Density, lattice parameter a and lattice parameter b of crystals of space group Ima2 that contain nitrogen from calculation

The table lists the density, lattice parameter a and lattice parameter b of 9 crystals of space group Ima2 that contain nitrogen, calculated with PBE in VASP. Only the chemical formula is needed for the mean atomic mass, so it is not a result of the calculations.

| crystal | density (g/cm³) | a (Å) | b (Å) | mean atomic mass (u) |
|---|---|---|---|---|
| MgSiN2 | 2.79 | 5.33 | 7.111 | 20 |
| MgGeN2 | 3.77 | 5.54 | 7.520 | 31 |
| GeSnN2 | 6.34 | 5.71 | 7.811 | 55 |
| B2PN | 3.12 | 5.82 | 5.886 | 17 |
| MgSnN2 | 4.09 | 5.86 | 8.291 | 43 |
| Ta2NbCN2 | 11.64 | 5.86 | 9.093 | 82 |
| GaAlN2 | 4.62 | 6.33 | 6.326 | 31 |
| GaInN2 | 6.36 | 6.80 | 6.811 | 53 |
| YAlN2 | 4.16 | 6.84 | 6.943 | 36 |

Ta2NbCN2 shows the largest lattice parameter b in the table, 9.093 Å, while B2PN shows the smallest, 5.886 Å. In general, the lattice parameter b is larger where the mean atomic mass is higher. GaInN2 and MgGeN2 run against this tendency. The mean atomic mass is 53 u for GaInN2 and 31 u for MgGeN2, but the lattice parameter b of GaInN2, 6.811 Å, is smaller than that of MgGeN2, 7.520 Å. The series MgSiN2 7.111 Å, MgGeN2 7.520 Å, MgSnN2 8.291 Å differs in one element only, taken down its group, and the lattice parameter b increases throughout. Because PBE usually yields volumes slightly above the measured ones, the resulting densities are slightly underestimated.